# Results for crystals that contain silicon: c-axis phonon-limited resistivity at 300 K, electron mean free path at 300 K and maximum zone-centre phonon frequency without LO shift

For 6 crystals that contain silicon, the c-axis phonon-limited resistivity at 300 K, electron mean free path at 300 K and maximum zone-centre phonon frequency without LO shift were calculated with PBEsol in the unnamed code. The results follow.

\begin{tabular}{lrrr}
\hline
crystal & c-axis phonon-limited resistivity at 300 K (μΩ cm) & electron mean free path at 300 K (nm) & max. phonon at Γ, no LO shift (cm⁻¹) \\
\hline
NbMoSi4 (P4/mmm) & 41 & 13 & 400.90 \\
NbWSi4 (P4/mmm) & 39 & 14 & 407.12 \\
Ru3WSi2 (P4/mmm) & 36 & 11 & 417.68 \\
NbMoSiC (P-6m2) & 38 & 4 & 615.81 \\
W2SiB (P-6m2) & 27 & 3 & 698.94 \\
TaMoSi (P-62m) & 36 & 5 & 467.94 \\
\hline
\end{tabular}

Of all entries, W2SiB has the highest maximum zone-centre phonon frequency without LO shift, at 698.94 cm⁻¹. NbMoSi4 has the lowest, at 400.90 cm⁻¹. A longer electron mean free path at 300 K generally goes with a lower maximum zone-centre phonon frequency without LO shift. Compare NbWSi4 and NbMoSi4. The electron mean free path at 300 K is longer for NbWSi4 (14 nm) than for NbMoSi4 (13 nm), while the maximum zone-centre phonon frequency without LO shift is higher for NbWSi4 (407.12 cm⁻¹) than for NbMoSi4 (400.90 cm⁻¹).